**Volume per atom and density for crystals of space group P2_1/m that contain tellurium, as calculated**

We list below the volume per atom and density of 7 crystals of space group P2_1/m that contain tellurium. None of these numbers is measured: all come from optB88-vdW calculations run in CP2K 2026.2.

| crystal | volume per atom (Å³) | density (g/cm³) |
|---|---|---|
| Ge2Te | 29.4 | 5.135 |
| Sn2Te | 38.5 | 5.244 |
| GeSnTe | 33.5 | 5.272 |
| Ti2Te3Se | 27.5 | 5.607 |
| Mo2Te3Se | 26.2 | 6.911 |
| W2Te3Se | 26.3 | 8.726 |
| Re2Te3Se | 25.8 | 8.959 |

The volume per atom is largest for Sn2Te, at 38.5 Å³, and smallest for Re2Te3Se, at 25.8 Å³. The density and the volume per atom tend to move in opposite directions: crystals with a higher density usually have a smaller volume per atom. One exception: Sn2Te has a higher density than Ge2Te (5.244 g/cm³ against 5.135 g/cm³), while its volume per atom is larger (38.5 Å³ against 29.4 Å³). The mean volume per atom is 26.4 Å³ for the 4 crystals that contain selenium and 33.8 Å³ for all the others.